This table covers 6 crystals of space group Fm-3m that contain oxygen. Their density, band gap and mean nearest-neighbour distance were calculated with AM05 using Quantum ESPRESSO 7.5.

| crystal | density (g/cm³) | band gap (eV) | mean nearest-neighbour distance (Å) |
|---|---|---|---|
| KLaTi2O6 | 5.21 | 1.8 | 2.11 |
| KLaZr2O6 | 5.37 | 2.5 | 2.24 |
| BaSrTi2O6 | 5.63 | 1.8 | 2.14 |
| Ba2TiSnO6 | 6.67 | 2.9 | 2.16 |
| Ba2ZrSnO6 | 6.73 | 4.1 | 2.24 |
| KLaHf2O6 | 7.62 | 2.7 | 2.22 |

Of the crystals listed, KLaHf2O6 has the highest density, 7.62 g/cm³, and KLaTi2O6 the lowest, 5.21 g/cm³. The density and the band gap mostly rise together in this table. BaSrTi2O6 runs against this tendency: its density of 5.63 g/cm³ is higher than that of KLaZr2O6 (5.37 g/cm³), yet its band gap, 1.8 eV, is smaller than the 2.5 eV of KLaZr2O6. Replacing one element by the next in its group raises the density at each step: KLaTi2O6 5.21 g/cm³, KLaZr2O6 5.37 g/cm³, KLaHf2O6 7.62 g/cm³.